The density, formation energy and mean nearest-neighbour distance shown here for 13 crystals of three elements are calculated values. SIESTA was used, with AM05 as the method. The mean atomic mass is derived from the formula of each crystal rather than calculated.

| crystal | mean atomic mass (u) | density (g/cm³) | formation energy (eV/atom) | mean nearest-neighbour distance (Å) |
|---|---|---|---|---|
| LiAlSi (half-Heusler) | 20.7 | 1.98 | -0.1612 | 2.564 |
| Pb3Te2Se (P-3m1) | 159.3 | 8.18 | -0.4662 | 3.165 |
| InCu2Au (P-3m1) | 109.7 | 11.52 | 0.1710 | 2.688 |
| WSiGe (I4mm) | 94.9 | 11.11 | -0.2219 | 2.634 |
| Ga2PN (P3m1) | 46.1 | 4.84 | -0.2583 | 2.077 |
| Ag2AuSn (P-6m2) | 132.9 | 11.61 | 0.0706 | 2.895 |
| LaAlO3 (cubic perovskite) | 42.8 | 6.56 | -3.3469 | 2.048 |
| AgAsO2 (C2) | 53.7 | 5.35 | -0.6752 | 1.925 |
| ZnCd3Au4 (R-3m) | 148.8 | 14.22 | -0.1082 | 2.866 |
| MoSiAs (P4/nmm) | 66.3 | 7.25 | -0.3312 | 2.552 |
| Hg4TeO7 (F-43m) | 86.8 | 8.22 | -0.3665 | 2.079 |
| InAlSb2 (Cm) | 96.3 | 6.36 | 0.0402 | 2.841 |
| GeSnO4 (Pnc2) | 42.6 | 6.54 | -1.5429 | 1.914 |

Crystals with a higher density tend to have a higher mean atomic mass as well. InCu2Au and Pb3Te2Se go against this. Although the density of InCu2Au (11.52 g/cm³) is higher than that of Pb3Te2Se (8.18 g/cm³), a lower mean atomic mass is obtained for InCu2Au: 109.7 u against 159.3 u. For Pb3Te2Se and InCu2Au, the ordering in density is set by the volume per atom. The atoms of Pb3Te2Se take up more room (32.351 Å³ against 15.820 Å³), and this outweighs their higher mass, since density is the ratio of the two. Although the density is nearly the same for Pb3Te2Se (8.18 g/cm³) and Hg4TeO7 (8.22 g/cm³), their mean atomic mass is not: 159.3 u for Pb3Te2Se, 86.8 u for Hg4TeO7.